### Point defects in crystals that contain selenium and their calculated defect formation energy and maximum shift of a host atom

The table below lists the defect formation energy and maximum shift of a host atom of 11 point defects in crystals that contain selenium, calculated with PET-MAD-S 1.6+D3(BJ) in UPET 0.3.1.

| crystal | crystal structure | defect | defect formation energy (eV) | max. shift of a host atom (Å) |
|---|---|---|---|---|
| NaCuSe | P4/nmm | Xe interstitial, cell of 25 atoms | 5.7 | 2.294 |
| Hf4TiSe10 | P-3m1 | Se vacancy (site 1 of 5), cell of 44 atoms | 3.8 | 0.290 |
| Mo2TeSe2S | P3m1 | S vacancy, cell of 23 atoms | 3.7 | 0.047 |
| Zn2TeSe | P3m1 | Se-on-Zn antisite (next to 1 Se and 3 Te), cell of 36 atoms | 3.2 | 0.360 |
| Sn2SeS3 | P3m1 | Se-on-Sn antisite (next to 3 S and 3 Se), cell of 24 atoms | 2.1 | 0.051 |
| InSe | R3m | In-on-Se antisite (site 2 of 2), cell of 28 atoms | 1.7 | 0.248 |
| Bi4Se3 | R-3m | Bi vacancy (next to 3 Bi and 3 Se), +0.8% biaxial strain in the (0001) plane, cell of 27 atoms | 1.5 | 0.310 |
| Al2SeS | R3m | Se-on-S antisite, cell of 28 atoms | 0.5 | 0.057 |
| CsRbTeSe4 | Cm | Te-on-Se antisite (site 1 of 2), cell of 28 atoms | 0.2 | 0.126 |
| WSe2 | P6_3/mmc | F interstitial, +2.4% biaxial strain in the (0001) plane, cell of 25 atoms | -1.0 | 0.990 |
| ZrSeS | C2/m | Zr interstitial, cell of 37 atoms | -2.6 | 0.183 |

Within this table, the defect formation energy and the maximum shift of a host atom show no clear relation to each other.

Energies are reported for neutral defects, the atoms being exchanged with the pure elements.